### Values of minimum direct gaps obtained for crystals that contain mercury

The table below lists the minimum direct gaps of 9 crystals that contain mercury, as calculated with GLLB-SC in GPAW 26.7.0. The structures used here had previously been relaxed with PBEsol. No calculation was needed for the mean atomic mass, which was derived from the formula of each crystal.

\begin{tabular}{lrr}
\hline
crystal & mean atomic mass (u) & minimum direct gap (eV) \\
\hline
SrHgO2 (R-3m) & 80 & 5.2 \\
Cd2HgF6 (Immm) & 60 & 4.6 \\
HgF2 (fluorite) & 80 & 3.1 \\
Ca2MgHgI2N2 (Cmm2) & 73 & 2.5 \\
MgZnHgS3 (P3m1) & 64 & 2.1 \\
ZnHgS2 (P-4m2) & 83 & 1.5 \\
MgZnHgTe3 (Imm2) & 112 & 1.5 \\
Cd2HgSeS2 (I-4m2) & 95 & 1.2 \\
MgHg2SeS2 (I-4m2) & 95 & 1.0 \\
\hline
\end{tabular}

No crystal in the table exceeded SrHgO2 in minimum direct gap (5.2 eV), and none fell below MgHg2SeS2 (1.0 eV). The minimum direct gap and the mean atomic mass generally moved in opposite directions: a larger minimum direct gap mostly went with a lower mean atomic mass. One exception was SrHgO2, whose minimum direct gap of 5.2 eV was larger than the 2.1 eV of MgZnHgS3, while its mean atomic mass, 80 u, was higher than that of MgZnHgS3, 64 u.